Calculated values of the minimum direct gap, electron affinity and ionisation energy for 14 films that contain germanium are summarized below. The calculations used PBEsol as implemented in VASP 6.6.1.

```
crystal           crystal structure                              film  minimum direct gap (eV)  electron affinity (eV)  ionisation energy (eV)
Ge3Sn(010)                   P2_1/m                   8.2 Å, H-capped                    1.115                    3.54                     4.7
Ge2TeS(010)                      Cm                            10.0 Å                    0.661                    4.16                     4.7
Ge3N4(0001)                       –             8 Å, N at the surface                    0.749                    5.26                     6.0
Ga2SiGeO7(010)                   Cm                             8.2 Å                    2.993                    4.90                     7.8
Ge3Pb2Te5(11-20)                  –           10 Å, Pb at the surface                    0.315                    3.82                     4.0
Si2Ge(110)                     C2/m                  11.1 Å, H-capped                    1.468                    3.64                     4.7
TiGeO4(010)                    Cmmm                            16.1 Å                    1.048                    6.60                     7.6
Mg4SiGe(11-20)                 R-3m                            11.2 Å                    0.159                    3.81                     4.0
GeSb2Se4(11-20)                R-3m                             3.9 Å                    1.278                    4.05                     5.2
SiGe2H(001)                       –  10 Å, H-capped, H at the surface                    0.862                    3.69                     4.6
GeSn(11-20)                wurtzite                   8.6 Å, H-capped                    1.115                    3.55                     4.7
ZrGeO4(010)                    Cmmm                             6.7 Å                    1.846                    5.68                     7.5
GeO2(001)                         –            7 Å, Ge at the surface                    0.604                    6.44                     7.0
MgGeN2(11-20)                   R3m                             6.4 Å                    1.002                    4.08                     5.1
```

- Of all entries, TiGeO4(010) shows the largest electron affinity and Ge3Sn(010) the smallest, at 6.60 eV and 3.54 eV respectively.
- In general, the electron affinity is larger where the ionisation energy is higher, with some exceptions.
- An example that departs from the trend is Ge3Sn(010). Its ionisation energy of 4.7 eV lies above the 4.0 eV of Ge3Pb2Te5(11-20), yet its electron affinity is smaller: 3.54 eV against 3.82 eV.
- Ga2SiGeO7(010) and GeO2(001) also depart from the trend. Although Ga2SiGeO7(010) has the higher ionisation energy of the two, 7.8 eV compared with 7.0 eV, its electron affinity is smaller, 4.90 eV against 6.44 eV.
- Averaged over the 4 crystals that contain oxygen, the electron affinity is 5.91 eV. For the remaining crystals, the average is 3.96 eV.